# Outward shift of the neighbours, defect formation energy and gap between filled and empty levels in point defects in crystals that contain selenium, calculated values

Calculated data: outward shift of the neighbours, defect formation energy and gap between filled and empty levels of 11 point defects in crystals that contain selenium. Method: rVV10. Program: unnamed code.

```
crystal     crystal structure                                                       defect  mean outward shift of neighbours (Å)  defect formation energy (eV)  gap between filled and empty levels (eV)
GeSnTeSe                   Pm  Se-on-Ge antisite (next to 1 Se and 2 Te), cell of 32 atoms                                 0.318                          1.08                                      0.17
Pt3SnSe4S4               P2/m                    S vacancy (site 2 of 2), cell of 23 atoms                                 0.040                          1.99                                      0.05
WMoTe2Se2                P3m1             Mo-on-W antisite (site 1 of 2), cell of 36 atoms                                -0.001                         -0.54                                      0.49
W2Mo2Se5S3               P3m1                   Se vacancy (site 1 of 5), cell of 35 atoms                                -0.021                          2.63                                      0.02
Mo2TeSeS2                P3m1                          Mo-on-Te antisite, cell of 24 atoms                                -0.062                          3.51                                      0.00
WMoSe4                   Pmma   Mo-on-Se antisite (next to 2 Mo and 1 W), cell of 24 atoms                                -0.066                          4.74                                      0.00
GeBi3SbSe7               P3m1            Ge-on-Se antisite (site 7 of 7), cell of 36 atoms                                -0.099                          1.96                                      0.06
WMo3Te7Se                P3m1             W-on-Te antisite (site 5 of 7), cell of 36 atoms                                -0.171                          4.29                                      0.00
Bi2SeO5                  Aem2                    O vacancy (site 1 of 6), cell of 31 atoms                                -0.316                          2.58                                      1.31
Ge4TeSeS2                  Pm                    S vacancy (site 1 of 2), cell of 31 atoms                                -0.371                          2.45                                      0.38
GeSnSe2                Pmc2_1         Se vacancy (next to 1 Ge and 2 Sn), cell of 31 atoms                                -0.402                          1.97                                      0.59
```

Gap between filled and empty levels and defect formation energy tend to move in opposite directions. Where the gap between filled and empty levels is larger, the defect formation energy is mostly lower. An example that breaks the trend is the O vacancy in Bi2SeO5, whose gap between filled and empty levels of 1.31 eV is larger than the 0.17 eV of the Se-on-Ge antisite in GeSnTeSe, but whose defect formation energy of 2.58 eV is higher than the 1.08 eV of the Se-on-Ge antisite in GeSnTeSe. The S vacancy in Ge4TeSeS2 and the Ge-on-Se antisite in GeBi3SbSe7 also break the trend. The S vacancy in Ge4TeSeS2 has the larger gap between filled and empty levels (0.38 eV against 0.06 eV), but its defect formation energy of 2.45 eV is higher than the 1.96 eV of the Ge-on-Se antisite in GeBi3SbSe7.

Defects: neutral. Reference for exchanged atoms: the pure elements.